The table lists the density of states near the Fermi level, Debye temperature, elastic constant C13 and longitudinal speed of sound of 12 crystals of space group P-62m. All values were calculated with PBEsol in VASP.

```
crystal      DOS within 0.2 eV of the Fermi level (states/eV per atom)  elastic Debye temperature (K)  C13 (GPa)  longitudinal speed of sound (km/s)
Sc6GaTe2                                                           1.2                            359      48.92                                 5.2
Zr3Al3NiCu2                                                        0.5                            456     107.19                                 6.2
Zr3Al3Cu2Pd                                                        0.5                            433     107.77                                 6.0
Zr3Al3Cu2Pt                                                        0.5                            415     111.67                                 5.7
HfTiSi                                                             0.5                            433     113.50                                 5.8
Zr3Al3Cu2Rh                                                        0.8                            417     116.63                                 5.9
LiRuP                                                              0.3                            505     122.23                                 6.4
ZrPdSi                                                             0.4                            429     137.63                                 6.1
Ti3Co3Si2Ge                                                        0.7                            561     147.07                                 7.2
Pd5Mo                                                              1.0                            322     155.85                                 5.2
NbPdSi                                                             0.8                            475     162.30                                 6.4
Pt2Si                                                              0.2                            232     208.69                                 4.3
```

In most cases, a higher Debye temperature goes with a higher longitudinal speed of sound. An exception is HfTiSi. Its Debye temperature of 433 K is higher than the 429 K of ZrPdSi. Its longitudinal speed of sound of 5.8 km/s is lower than the 6.1 km/s of ZrPdSi. The highest longitudinal speed of sound in the table belongs to Ti3Co3Si2Ge (7.2 km/s). The lowest longitudinal speed of sound belongs to Pt2Si (4.3 km/s).

The results do not establish that all these crystals can be prepared. A number of them are known only in theory.